### Minimum optical phonon frequency, Debye temperature and elastic constant C11 calculated for crystals that contain hafnium

SevenNet calculations at the SevenNet-l3i5 level were carried out for 9 crystals that contain hafnium, and the resulting minimum optical phonon frequency, Debye temperature and elastic constant C11 are tabulated below.

| crystal | min. optical phonon at Γ (cm⁻¹) | elastic Debye temperature (K) | C11 (GPa) |
|---|---|---|---|
| Hf4TiN5 (R-3m) | 69.20 | 461 | 402.26 |
| Hf2Sn3O10 (R-3m) | 69.84 | 381 | 309.97 |
| HfGeS4 (I4_1/a) | 71.47 | 299 | 147.48 |
| HfTi4NbN6 (P3m1) | 77.89 | 620 | 423.56 |
| ZrHf2NbN4 (I-4m2) | 104.12 | 459 | 483.10 |
| HfWSiC (R3m) | 104.24 | 317 | 255.66 |
| Hf2SiGeO8 (I-4) | 130.77 | 518 | 385.81 |
| HfNbCN (P4/mmm) | 136.93 | 524 | 471.47 |
| HfMoC (P3m1) | 140.92 | 373 | 314.81 |

Of all entries, the Debye temperature is highest for HfTi4NbN6 (620 K) and lowest for HfGeS4 (299 K). Where the Debye temperature is higher, the elastic constant C11 is, as a rule, higher too.

Against this trend, the elastic constant C11 of HfTi4NbN6 (423.56 GPa) is lower than that of ZrHf2NbN4 (483.10 GPa), even though the Debye temperature of HfTi4NbN6 (620 K) is higher than that of ZrHf2NbN4 (459 K). The mean Debye temperature amounts to 534 K among the 3 crystals that contain niobium and to 392 K among the rest.